For 11 crystals of space group Imm2 I computed the band gaps with PBE0@PBE in GPAW. The table gives the results. All structures come from an earlier relaxation with r2SCAN. The mean atomic mass is not a calculated result but follows from the formula.

<table>
<tr><th>crystal</th><th>mean atomic mass (u)</th><th>band gap (eV)</th></tr>
<tr><td>MgCd2Te3</td><td>105</td><td>2.6</td></tr>
<tr><td>ZnCd2Te2Se</td><td>104</td><td>2.0</td></tr>
<tr><td>B3Sb2As</td><td>58</td><td>1.9</td></tr>
<tr><td>AlIn2As3</td><td>80</td><td>1.6</td></tr>
<tr><td>Mg2SiH2O5</td><td>16</td><td>7.0</td></tr>
<tr><td>In2BAsP2</td><td>63</td><td>1.6</td></tr>
<tr><td>Zn2BeSeS2</td><td>47</td><td>4.4</td></tr>
<tr><td>B5As2P3</td><td>30</td><td>2.4</td></tr>
<tr><td>As3N5</td><td>37</td><td>3.2</td></tr>
<tr><td>NaLaZr2O6</td><td>44</td><td>6.3</td></tr>
<tr><td>NaNO2</td><td>17</td><td>5.2</td></tr>
</table>

In general, where the band gap is larger, the mean atomic mass tends to be lower. One exception is MgCd2Te3: its band gap is larger than that of B3Sb2As (2.6 eV against 1.9 eV), yet its mean atomic mass is higher (105 u against 58 u). The calculations say nothing about whether each of these crystals can actually be made. Some are known only on paper.